# Computed lattice parameter c and effective electron mass for a set of crystals of space group I4/mcm

Below we give the lattice parameter c and effective electron mass for 7 crystals of space group I4/mcm, as calculated with LDA in SIESTA.

```
crystal  c (Å)  electron mass (mₑ)
RbInTe2   7.28               0.248
KHF2      6.53               0.555
SrSnO3    8.26               0.290
KInTe2    7.20               0.237
BaZrO3    8.33               0.475
MgHfO3    7.90               0.326
SrHfO3    8.19               0.610
```

Across the table, the lattice parameter c gives no clear indication of the effective electron mass. With almost equal lattice parameter c, 8.26 Å for SrSnO3 and 8.33 Å for BaZrO3, the two crystals still differ clearly in effective electron mass: 0.290 mₑ against 0.475 mₑ.